**Crystals of space group P-1 that contain oxygen, calculated net spin moment per atom and band gap on the k-point mesh**

For 17 crystals of space group P-1 that contain oxygen, net spin moment per atom and band gap on the k-point mesh were calculated with r2SCAN using VASP 6.6.1 and are tabulated below. Structures were relaxed beforehand with PBE+U. Gaps under 0.1 eV are given as zero. Unlike the other columns, the mean atomic mass is taken from the formula.

```json
[
  {"crystal": "CsRb3MnO4", "mean atomic mass (u)": 56.5, "net moment per atom (μB)": 0.3, "gap on the k-point mesh (eV)": 0.71},
  {"crystal": "Y2FeGe4O12", "mean atomic mass (u)": 37.7, "net moment per atom (μB)": 0.2, "gap on the k-point mesh (eV)": 0.47},
  {"crystal": "ZnFeC2O6", "mean atomic mass (u)": 24.1, "net moment per atom (μB)": 0.4, "gap on the k-point mesh (eV)": 0.95},
  {"crystal": "K4Co3O5", "mean atomic mass (u)": 34.4, "net moment per atom (μB)": 0.0, "gap on the k-point mesh (eV)": 0.73},
  {"crystal": "MgNi6O8", "mean atomic mass (u)": 33.6, "net moment per atom (μB)": 0.1, "gap on the k-point mesh (eV)": 0.00},
  {"crystal": "Li3Cr3FeO8", "mean atomic mass (u)": 24.0, "net moment per atom (μB)": 0.2, "gap on the k-point mesh (eV)": 0.00},
  {"crystal": "Mn3Tl2O7", "mean atomic mass (u)": 57.1, "net moment per atom (μB)": 0.8, "gap on the k-point mesh (eV)": 1.26},
  {"crystal": "La4MgV3O12", "mean atomic mass (u)": 46.2, "net moment per atom (μB)": 0.1, "gap on the k-point mesh (eV)": 0.00},
  {"crystal": "Li3NiIrO5", "mean atomic mass (u)": 35.2, "net moment per atom (μB)": 0.0, "gap on the k-point mesh (eV)": 0.48},
  {"crystal": "Na2VMo2O8", "mean atomic mass (u)": 32.1, "net moment per atom (μB)": 0.2, "gap on the k-point mesh (eV)": 0.78},
  {"crystal": "NbFeO4", "mean atomic mass (u)": 35.5, "net moment per atom (μB)": 0.0, "gap on the k-point mesh (eV)": 1.88},
  {"crystal": "MnTl4O4", "mean atomic mass (u)": 104.1, "net moment per atom (μB)": 0.0, "gap on the k-point mesh (eV)": 0.47},
  {"crystal": "Fe3SeO6", "mean atomic mass (u)": 34.2, "net moment per atom (μB)": 0.0, "gap on the k-point mesh (eV)": 0.10},
  {"crystal": "Na2CrI6O18", "mean atomic mass (u)": 42.5, "net moment per atom (μB)": 0.1, "gap on the k-point mesh (eV)": 0.52},
  {"crystal": "K2Fe3Ge5O14", "mean atomic mass (u)": 34.7, "net moment per atom (μB)": 0.2, "gap on the k-point mesh (eV)": 0.00},
  {"crystal": "V3Cd2NiO8", "mean atomic mass (u)": 40.3, "net moment per atom (μB)": 0.5, "gap on the k-point mesh (eV)": 0.11},
  {"crystal": "V6Cr2CoO18", "mean atomic mass (u)": 28.0, "net moment per atom (μB)": 0.3, "gap on the k-point mesh (eV)": 0.68}
]
```

Here the band gap on the k-point mesh says little about the net spin moment per atom.

Calculations of this kind cannot tell whether each crystal can be made, and some of them exist only on paper.